Using VASP with PBEsol, the work function, density of states near the Fermi level and mean nearest-neighbour distance were calculated for 15 films that contain nitrogen, and the results are gathered in the table.

```json
[
  {"crystal": "Hf4CN(100)", "crystal structure": "Cmmm", "film": "3.8 Å", "work function (eV)": 3.945, "DOS within 0.2 eV of the Fermi level (states/eV per atom)": 0.92, "mean nearest-neighbour distance (Å)": 2.1847},
  {"crystal": "ZrHf2CN2(010)", "crystal structure": "Imm2", "film": "9.1 Å", "work function (eV)": 2.566, "DOS within 0.2 eV of the Fermi level (states/eV per atom)": 0.22, "mean nearest-neighbour distance (Å)": 2.1778},
  {"crystal": "HfN(110)", "crystal structure": "rock salt", "film": "7.9 Å", "work function (eV)": 3.677, "DOS within 0.2 eV of the Fermi level (states/eV per atom)": 0.58, "mean nearest-neighbour distance (Å)": 2.1593},
  {"crystal": "NbN(11-20)", "crystal structure": "WC type", "film": "10.3 Å", "work function (eV)": 4.130, "DOS within 0.2 eV of the Fermi level (states/eV per atom)": 0.47, "mean nearest-neighbour distance (Å)": 2.1524},
  {"crystal": "TaN(11-20)", "crystal structure": "–", "film": "9 Å, Ta at the surface", "work function (eV)": 4.493, "DOS within 0.2 eV of the Fermi level (states/eV per atom)": 0.50, "mean nearest-neighbour distance (Å)": 2.1445},
  {"crystal": "HfTiN(010)", "crystal structure": "Pmn2_1", "film": "10.3 Å", "work function (eV)": 3.710, "DOS within 0.2 eV of the Fermi level (states/eV per atom)": 0.93, "mean nearest-neighbour distance (Å)": 2.1158},
  {"crystal": "ZrTaN(100)", "crystal structure": "–", "film": "8 Å, Zr at the surface", "work function (eV)": 3.883, "DOS within 0.2 eV of the Fermi level (states/eV per atom)": 0.84, "mean nearest-neighbour distance (Å)": 2.1153},
  {"crystal": "Zr3Ta5Nb2N5(100)", "crystal structure": "–", "film": "8 Å, Nb at the surface", "work function (eV)": 4.209, "DOS within 0.2 eV of the Fermi level (states/eV per atom)": 0.79, "mean nearest-neighbour distance (Å)": 2.1139},
  {"crystal": "Ti3CN2(010)", "crystal structure": "Cmmm", "film": "19.1 Å", "work function (eV)": 3.459, "DOS within 0.2 eV of the Fermi level (states/eV per atom)": 0.34, "mean nearest-neighbour distance (Å)": 2.0812},
  {"crystal": "VW2CN2(010)", "crystal structure": "Amm2", "film": "8.5 Å", "work function (eV)": 4.567, "DOS within 0.2 eV of the Fermi level (states/eV per atom)": 0.45, "mean nearest-neighbour distance (Å)": 2.0747},
  {"crystal": "TaNbN(100)", "crystal structure": "P4/nmm", "film": "4.7 Å", "work function (eV)": 3.877, "DOS within 0.2 eV of the Fermi level (states/eV per atom)": 0.79, "mean nearest-neighbour distance (Å)": 2.0635},
  {"crystal": "NbVCN(11-20)", "crystal structure": "P3m1", "film": "8.7 Å", "work function (eV)": 3.962, "DOS within 0.2 eV of the Fermi level (states/eV per atom)": 0.71, "mean nearest-neighbour distance (Å)": 2.0196},
  {"crystal": "Ti2TaWN2(110)", "crystal structure": "P4mm", "film": "4.3 Å", "work function (eV)": 3.912, "DOS within 0.2 eV of the Fermi level (states/eV per atom)": 0.76, "mean nearest-neighbour distance (Å)": 2.0013},
  {"crystal": "RuAsN(100)", "crystal structure": "Pmn2_1", "film": "7.1 Å", "work function (eV)": 4.466, "DOS within 0.2 eV of the Fermi level (states/eV per atom)": 0.55, "mean nearest-neighbour distance (Å)": 1.9385},
  {"crystal": "VN(11-20)", "crystal structure": "wurtzite", "film": "4.5 Å", "work function (eV)": 3.853, "DOS within 0.2 eV of the Fermi level (states/eV per atom)": 0.68, "mean nearest-neighbour distance (Å)": 1.8425}
]
```

We find no consistent pattern linking the mean nearest-neighbour distance to the work function in this table. At one end of the range sits Hf4CN(100), with a mean nearest-neighbour distance of 2.1847 Å. At the other end is VN(11-20), with 1.8425 Å. The mean nearest-neighbour distance of Ti3CN2(010), 2.0812 Å, is close to that of VW2CN2(010), 2.0747 Å. Their work function values, however, are clearly apart (3.459 eV for Ti3CN2(010) and 4.567 eV for VW2CN2(010)).